Computed values for crystals of two elements: band gap, mean nearest-neighbour distance and elastic constant C11

The table below lists the band gap, mean nearest-neighbour distance and elastic constant C11 of 10 crystals of two elements, all calculated with rev-vdW-DF2 in VASP.

| crystal | band gap (eV) | mean nearest-neighbour distance (Å) | C11 (GPa) |
|---|---|---|---|
| CO (P2_13) | 5.8 | 1.1416 | 3 |
| ZnCl2 (R-3m) | 4.0 | 2.4733 | 77 |
| As2O3 (Fd-3m) | 4.0 | 1.8352 | 26 |
| HSe (P4_12_12) | 2.1 | 1.5082 | 18 |
| SiS2 (P4_2/nmc) | 1.5 | 2.1632 | 176 |
| WTe2 (R3m) | 0.9 | 2.7365 | 133 |
| RuSe2 (Pa-3) | 0.2 | 2.4852 | 319 |
| TiN (rock salt) | 0.0 | 2.1151 | 617 |
| NiPd3 (Cu3Au type) | 0.0 | 2.7044 | 235 |
| YIn (CsCl type) | 0.0 | 3.2325 | 69 |

Crystals with a larger band gap tend to have a lower elastic constant C11, though the rule is not without exceptions. One departure from the rule is found in SiS2, whose band gap of 1.5 eV is larger than the 0.0 eV of YIn, while its elastic constant C11 of 176 GPa is higher than the 69 GPa of YIn. The highest elastic constant C11 in the table belongs to TiN (617 GPa), the lowest to CO (3 GPa).